We calculated the density and transverse speed of sound of 13 crystals that contain cobalt. The method was MACE-MPA-0, and the runs were done in MACE.

\begin{tabular}{lrr}
\hline
crystal & density (g/cm³) & transverse speed of sound (km/s) \\
\hline
Ti4CoNi3Si4 (Pm) & 5.64 & 3.867 \\
ZrCoNiSi2 (I-4m2) & 6.45 & 3.824 \\
VCo2Si6 (P-3m1) & 4.54 & 3.682 \\
Co4Ni3Cu (P-4m2) & 8.89 & 3.425 \\
Al2CoCu (Heusler) & 6.03 & 3.173 \\
ScCo4Si (P-6m2) & 6.58 & 3.162 \\
Co3Ni3CuPt (P-4m2) & 10.80 & 3.091 \\
Mn7Co (Cmmm) & 8.27 & 3.031 \\
Co3Ni4Si4 (P3m1) & 6.92 & 2.999 \\
CoNiPd (P3m1) & 9.79 & 2.990 \\
CoNi2Cu2 (R3m) & 8.92 & 2.928 \\
TaCo4Mo (P-6m2) & 11.36 & 2.731 \\
CoNi3Cu2Sn2 (Pm) & 9.37 & 2.331 \\
\hline
\end{tabular}

Now compare the transverse speed of sound with the density. Crystals whose transverse speed of sound is higher mostly have a lower density. This is a tendency, not a strict rule. Compare Co3Ni3CuPt with CoNi2Cu2. The transverse speed of sound is 3.091 km/s for Co3Ni3CuPt and 2.928 km/s for CoNi2Cu2. The density is 10.80 g/cm³ for Co3Ni3CuPt and 8.92 g/cm³ for CoNi2Cu2. So here the trend breaks, since the density of Co3Ni3CuPt is higher. In the table, TaCo4Mo has the highest density. That value is 11.36 g/cm³. At the other end sits VCo2Si6, with 4.54 g/cm³. Look at the 5 crystals that contain silicon. On average their density is 6.03 g/cm³. For the rest it is 9.18 g/cm³. Take Co3Ni4Si4 and CoNiPd. The transverse speed of sound barely differs, 2.999 km/s versus 2.990 km/s. The density does differ, 6.92 g/cm³ versus 9.79 g/cm³.